# Elastic constant C44 and transverse speed of sound of crystals that contain gallium

The table lists elastic constant C44 and transverse speed of sound for 13 crystals that contain gallium, all calculated at the PET-OMat-S level with UPET.

```
crystal              C44 (GPa)  transverse speed of sound (km/s)
Al2GaB2N5 (R3m)         115.58                             5.266
Y3Sc2GaN6 (P3m1)         77.83                             3.832
Ga2InN3 (P-3m1)          98.24                             3.743
GaP (zinc blende)        63.02                             3.530
Sc3Al3Ga2Ir (P-62m)      87.58                             3.449
GaInO3 (P6_3/mmc)        86.97                             3.361
Ga5As4P (I-4)            51.22                             2.875
AlGa2SbAs2 (P3m1)        29.59                             2.674
YTiGa (P4/nmm)           35.79                             2.502
GaIn2Sb2As (I-4m2)       29.44                             2.033
CsRb2Ga9 (I-4m2)         21.01                             2.031
GaIn3Sb4 (P-43m)         25.10                             1.854
BaGa4Cu3 (P4/mmm)        25.11                             1.837
```

Between CsRb2Ga9 (21.01 GPa) and Al2GaB2N5 (115.58 GPa) lies the whole spread of elastic constant C44 in this table. Crystals with a higher transverse speed of sound mostly have a higher elastic constant C44 as well, though not in every case. Compare Y3Sc2GaN6 with Sc3Al3Ga2Ir. The transverse speed of sound of Y3Sc2GaN6 is 3.832 km/s, that of Sc3Al3Ga2Ir 3.449 km/s, and yet the elastic constant C44 of Y3Sc2GaN6 (77.83 GPa) is lower than that of Sc3Al3Ga2Ir (87.58 GPa). Splitting the table, the 3 crystals that contain nitrogen give a mean elastic constant C44 of 97.22 GPa, and the remaining ones 45.48 GPa.